## Notes on crystals with the cubic perovskite structure that contain oxygen: transverse speed of sound, lattice parameter a and elastic constant C12

Below are 9 crystals with the cubic perovskite structure that contain oxygen. For each, the transverse speed of sound, lattice parameter a and elastic constant C12 were calculated with PBEsol, using Quantum ESPRESSO.

| crystal | transverse speed of sound (km/s) | a (Å) | C12 (GPa) |
|---|---|---|---|
| BaIrO3 | 2.7 | 4.012 | 145.3 |
| GaBiO3 | 3.2 | 3.851 | 127.2 |
| SrTaO3 | 3.2 | 4.019 | 91.0 |
| BaWO3 | 3.3 | 4.029 | 114.7 |
| TiGeO3 | 4.2 | 3.839 | 123.3 |
| RbNbO3 | 4.6 | 4.024 | 83.2 |
| NaNbO3 | 4.9 | 3.941 | 73.1 |
| LiNbO3 | 5.0 | 3.923 | 73.8 |
| KNbO3 | 5.0 | 3.984 | 77.6 |

An inverse trend is visible. Crystals with a higher elastic constant C12 mostly show a lower transverse speed of sound. Compare TiGeO3 and SrTaO3. The elastic constant C12 of TiGeO3 is higher, at 123.3 GPa against 91.0 GPa. Yet its transverse speed of sound is higher: 4.2 km/s against 3.2 km/s. A single element changes in the series LiNbO3 5.0 km/s, NaNbO3 4.9 km/s, KNbO3 5.0 km/s, RbNbO3 4.6 km/s, each time to the one below it. The transverse speed of sound rises at some steps and falls at others. We may divide the table into two groups. The 4 crystals that contain niobium have a mean transverse speed of sound of 4.9 km/s. The others have one of 3.3 km/s.